Indium-doped crystals that contain nitrogen and their calculated substitution energy, change in volume per atom and density of states near the Fermi level

Gathered in the table are 7 indium-doped crystals that contain nitrogen, together with their substitution energy, change in volume per atom and density of states near the Fermi level as calculated with VASP 6.6.1 using r2SCAN.

| crystal | crystal structure | defect | substitution energy (eV) | change in volume (%) | DOS within 0.4 eV of the Fermi level (states/eV per atom) |
|---|---|---|---|---|---|
| TiMoN2 | P-6 | In-doped, cell of 36 atoms | 3.276 | 1.84 | 0.2 |
| NbN | NiAs type | In-doped, cell of 36 atoms | 4.898 | 1.15 | 0.3 |
| Nb2MoCN2 | P-6m2 | In-doped, cell of 24 atoms | 3.694 | 2.13 | 0.4 |
| WN | P6_3mc | In-doped, cell of 32 atoms | 3.140 | 1.62 | 0.4 |
| Ti2AlN | P6_3/mmc | In-doped, cell of 32 atoms | 0.443 | 1.18 | 0.4 |
| TiMoCN | P3m1 | In-doped, cell of 36 atoms | 1.918 | 2.10 | 0.5 |
| Ba3LiN | P6_3/mmc | In-doped, cell of 30 atoms | -1.164 | -2.76 | 0.7 |

- The data suggest that the substitution energy is generally lower in crystals whose density of states near the Fermi level is higher.
- A counterexample is provided by In-doped NbN, whose density of states near the Fermi level is higher than that of In-doped TiMoN2 (0.3 states/eV per atom against 0.2 states/eV per atom) while its substitution energy is higher (4.898 eV against 3.276 eV).
- Of the crystals in the table, In-doped NbN has the highest substitution energy, at 4.898 eV, while In-doped Ba3LiN has the lowest, at -1.164 eV.